Values of formation energies are given for 19 crystals that contain tantalum. They were obtained from PBE calculations run in CP2K 2026.2. The mean atomic mass is not a calculated result. It follows from the chemical formula.

```
crystal              formation energy (eV/atom)  mean atomic mass (u)
Ta2MoC3 (I4/mmm)                         -0.442                    82
Ta2ZnMo (Heusler)                         0.048                   131
TaNbO5 (P1)                              -2.768                    51
SrTaSbO6 (F-43m)                         -2.298                    54
Ta3SnS6 (P6_3/mcm)                       -1.074                    85
Ti2TaVSi4Ge4 (C222)                      -0.357                    61
Ta8N5 (Cmmm)                             -0.953                   117
TaPd3 (I4/mmm)                           -0.479                   125
TaNbC2 (Fd-3m)                           -0.668                    74
Ta3NbAl4 (Pmmm)                          -0.245                    93
TaAlCu2 (P4mm)                           -0.119                    84
Y2TaNbO8 (C2)                            -3.243                    48
TaInS2O2 (Cmmm)                          -1.407                    65
Ta2VSi6 (Fmmm)                           -0.359                    65
ScTaO4 (P-4m2)                           -3.107                    48
TiTaRu2 (Heusler)                        -0.552                   108
Sr2TaBiO6 (I4/m)                         -2.549                    66
Ta3V3N4 (P4mm)                           -1.019                    75
TaW6Mo (P2/m)                            -0.041                   172
```

Crystals with a higher mean atomic mass tend to have a higher formation energy. The trend does not hold for Ta3SnS6 relative to Ti2TaVSi4Ge4: mean atomic mass 85 u against 61 u, formation energy -1.074 eV/atom against -0.357 eV/atom. The crystal with the higher mean atomic mass thus has the lower formation energy. Crystals that contain oxygen (6 in the table) average -2.562 eV/atom in formation energy, against -0.482 eV/atom for the others.